Here we list 13 point defects in crystals that contain silicon together with their distance to the site's neighbours and substitution energy. The values are results of MACE-MPA-0 calculations that we run in MACE 0.3.16.

\begin{tabular}{lrrrr}
\hline
crystal & crystal structure & defect & mean distance to neighbours (Å) & substitution energy (eV) \\
\hline
HfTiSi4 & F222 & W-doped, cell of 36 atoms & 2.684 & 0.156 \\
Ni5Pt3Si8 & Pm & Au-doped, cell of 32 atoms & 2.672 & 1.596 \\
Ti3Co3Si2Ge & P-6 & Sb-doped, cell of 27 atoms & 2.656 & 1.487 \\
Co3Ni2Si10 & C2/m & Au-doped, cell of 30 atoms & 2.546 & 2.462 \\
CuSi2P3 & P3m1 & Se-doped, cell of 24 atoms & 2.538 & 0.769 \\
SiGe3 & P-4m2 & As-doped, cell of 32 atoms & 2.514 & 0.046 \\
Si5Ge3 & P3m1 & Al-doped, cell of 32 atoms & 2.451 & 0.350 \\
Si11Ge & P3m1 & Al-doped, cell of 48 atoms & 2.439 & 0.505 \\
HfSiO & P4/nmm & N-doped, cell of 24 atoms & 2.304 & 2.556 \\
Si2GeO6 & C2 & Bi-doped, cell of 36 atoms & 2.145 & 3.197 \\
Si3GeC2 & I-4m2 & Al-doped, cell of 30 atoms & 2.033 & -0.087 \\
Ti3Si3N8 & P-6 & Al-doped, cell of 28 atoms & 1.875 & 0.473 \\
TiSi2O6 & C222 & Ga-doped, cell of 36 atoms & 1.821 & 5.453 \\
\hline
\end{tabular}

The substitution energy ranges from −0.087 eV for Al-doped Si3GeC2 to 5.453 eV for Ga-doped TiSi2O6. We find no clear link between substitution energy and distance to the site's neighbours in these data. Averaging the substitution energy gives 3.735 eV over the 3 crystals that contain oxygen and 0.776 eV over the others. We treat the defects as neutral and compute their energies for atom exchange with the pure elements.